# Fermi velocity and density of states near the Fermi level of crystals of space group P3m1 that contain ruthenium

For this exercise we computed the Fermi velocity and density of states near the Fermi level of 10 crystals of space group P3m1 that contain ruthenium with r2SCAN, using VASP, and collected the results in the following table. All calculations start from structures that were relaxed with PBE in a previous step. Unlike the other columns, the mean atomic mass was not calculated but simply follows from the formula of each crystal.

| crystal | mean Fermi velocity (×10⁵ m/s) | mean atomic mass (u) | DOS within 0.2 eV of the Fermi level (states/eV per atom) |
|---|---|---|---|
| NiRhRu2 | 3.4 | 90.94 | 1.2 |
| NiIrRu2 | 4.0 | 113.26 | 1.0 |
| NiIrRu | 4.2 | 117.33 | 1.1 |
| CoNiRu | 3.2 | 72.90 | 1.1 |
| NiRhRu | 4.0 | 87.56 | 1.2 |
| NiPtRu2 | 3.3 | 113.98 | 1.2 |
| TaRuW | 4.4 | 155.29 | 0.9 |
| AlRuW | 4.1 | 103.96 | 0.7 |
| CoNiRu2 | 3.4 | 79.94 | 1.0 |
| CuAgIrRu | 4.7 | 116.18 | 0.8 |

Of all the crystals here, CuAgIrRu has the highest Fermi velocity (4.7 ×10⁵ m/s), while CoNiRu has the lowest (3.2 ×10⁵ m/s). If you plot the mean atomic mass against the Fermi velocity, most points follow a rising trend, so a higher Fermi velocity usually means a higher mean atomic mass. Not every pair follows the trend. Compare NiRhRu and NiPtRu2: the Fermi velocity is 4.0 ×10⁵ m/s for NiRhRu and 3.3 ×10⁵ m/s for NiPtRu2, while the mean atomic mass is 87.56 u and 113.98 u, so here the mean atomic mass is lower for the crystal whose Fermi velocity is higher.